For 8 crystals that contain scandium, the elastic constant C33, bulk modulus, elastic constant C13 and shear modulus were calculated with PBEsol using VASP, and the table gives the results.

| crystal | C33 (GPa) | bulk modulus (GPa) | C13 (GPa) | shear modulus (GPa) |
|---|---|---|---|---|
| YSc3B8 (P6/mmm) | 370 | 191.6 | 79.0 | 187.4 |
| Sc2Al2InN5 (R-3m) | 479 | 220.8 | 95.8 | 148.6 |
| ScInN2 (P-3m1) | 380 | 196.0 | 100.2 | 124.2 |
| ScAl2GaN4 (P3m1) | 291 | 178.7 | 114.1 | 73.8 |
| ScTi2N (P6_3/mmc) | 228 | 121.6 | 55.4 | 68.9 |
| LaScO3 (P-6m2) | 344 | 116.5 | 51.9 | 37.4 |
| Sc2GeTe4 (I-4m2) | 123 | 52.4 | 12.6 | 31.0 |
| Sc2AlGaSe6 (R3) | 82 | 52.5 | 28.9 | 30.1 |

The highest bulk modulus in the table belongs to Sc2Al2InN5, at 220.8 GPa, and the lowest to Sc2GeTe4, at 52.4 GPa. The shear modulus and the bulk modulus mostly rise together across the table. YSc3B8 and Sc2Al2InN5 run against this tendency: YSc3B8 has the higher shear modulus (187.4 GPa against 148.6 GPa), yet its bulk modulus is lower, 191.6 GPa against 220.8 GPa. Averaged over the 4 crystals that contain nitrogen, the bulk modulus is 179.3 GPa, against 103.2 GPa for the rest.

Some of these crystals exist only on paper, and calculations of this kind do not show which can be made.